# The mean nearest-neighbour distance and formation energy of crystals of three elements

The table below gives the mean nearest-neighbour distance and formation energy of 15 crystals of three elements, calculated with PW91 in VASP 6.6.1.

| crystal | structure | mean nearest-neighbour distance (Å) | formation energy (eV/atom) |
|---|---|---|---|
| TaNbBi2 | Pc | 2.892 | 0.43 |
| MoSiC2 | P6_3mc | 1.938 | 0.23 |
| Si3Ge3Pb2 | Cm | 2.498 | 0.22 |
| Si3Ge4Pb | P-4m2 | 2.488 | 0.15 |
| GeBi2Te4 | I-4m2 | 3.066 | −0.06 |
| TiTaMo10 | I4/mmm | 2.737 | −0.10 |
| KAlGe | P4/nmm | 2.887 | −0.23 |
| Ni6As2P | P-6 | 2.303 | −0.31 |
| Cd2AsCl | P3m1 | 2.648 | −0.41 |
| GaInS3 | R3c | 2.434 | −0.50 |
| ZrRuSi2 | Pmc2_1 | 2.514 | −0.53 |
| Al2AsP | Cm | 2.408 | −0.60 |
| NbAl2Ru3 | P-3m1 | 2.626 | −0.63 |
| LaPd2Si | R-3m | 2.696 | −0.82 |
| Ta2NbN3 | P-6 | 2.092 | −1.18 |

In this table the formation energy and the mean nearest-neighbour distance show no clear relation. Averaged over the 4 crystals that contain germanium, the formation energy is 0.02 eV/atom. For the others the mean is −0.40 eV/atom.